Crystals that contain nickel: calculated mean nearest-neighbour distance and net spin moment per atom

Listed below are the mean nearest-neighbour distance and net spin moment per atom of 13 crystals that contain nickel. All values were calculated at the SCAN level, with VASP used throughout.

```
crystal             mean nearest-neighbour distance (Å)  net moment per atom (μB)
V2CoNiSi2 (R3m)                                    2.32                       0.2
NiWPb2O6 (Fm-3m)                                   2.10                       0.2
Sr2NiWO6 (Fm-3m)                                   2.10                       0.2
NiCuIr (P3m1)                                      2.50                       0.3
V2NiPtSi2 (R3m)                                    2.35                       0.3
NiCuRh (I4mm)                                      2.50                       0.5
CoNiCu (I4mm)                                      2.44                       0.8
Co2NiCu (I4/mmm)                                   2.41                       1.1
Mn2Ni9Pt (P4/mmm)                                  2.50                       1.2
MnCoNi6 (R-3m)                                     2.41                       1.2
EuNi2As2 (I4/mmm)                                  2.50                       1.4
Mn2NiAuSb2 (P-62m)                                 2.65                       1.5
MnNi (CsCl type)                                   2.52                       2.4
```

A tendency is observed for the mean nearest-neighbour distance to be larger where the net spin moment per atom is larger. A departure from this tendency is seen for MnCoNi6 and NiCuIr. Although the net spin moment per atom of MnCoNi6 (1.2 μB) is larger than that of NiCuIr (0.3 μB), its mean nearest-neighbour distance is smaller, at 2.41 Å against 2.50 Å. The 4 crystals that contain manganese have a mean net spin moment per atom of 1.6 μB, while the mean for the others is 0.6 μB.